### Computed values for crystals that contain palladium: minimum optical phonon frequency and bulk modulus

For 8 crystals that contain palladium, the minimum optical phonon frequency and bulk modulus were calculated with SevenNet-l3i5, using SevenNet, and are collected in the table below. The mean atomic mass in the table is fixed by the formula of each crystal, so no calculation is needed for it.

| crystal | min. optical phonon at Γ (cm⁻¹) | bulk modulus (GPa) | mean atomic mass (u) |
|---|---|---|---|
| Co3PdSi3Ge (Pm) | 94.63 | 158.8 | 55.0 |
| Co2Pd2Si3Ge (Pm) | 73.68 | 159.1 | 60.9 |
| Fe6Co5Pd (Pmmm) | 36.72 | 203.7 | 61.3 |
| PdRuSi2 (P2_1) | 91.85 | 213.2 | 65.9 |
| GdPdRuSi2 (I-4m2) | 91.83 | 144.7 | 84.2 |
| GaNiAgPd (Cm) | 54.45 | 130.4 | 85.7 |
| FeNiPdPt (Pmmm) | 64.69 | 171.7 | 104.0 |
| Pd3Ru (Cu3Au type) | 110.35 | 195.2 | 105.1 |

Comparing the minimum optical phonon frequency with the bulk modulus, no clear pattern appears in these data. PdRuSi2 and GdPdRuSi2 have nearly the same minimum optical phonon frequency (91.85 cm⁻¹ and 91.83 cm⁻¹), but clearly different values of bulk modulus: 213.2 GPa and 144.7 GPa.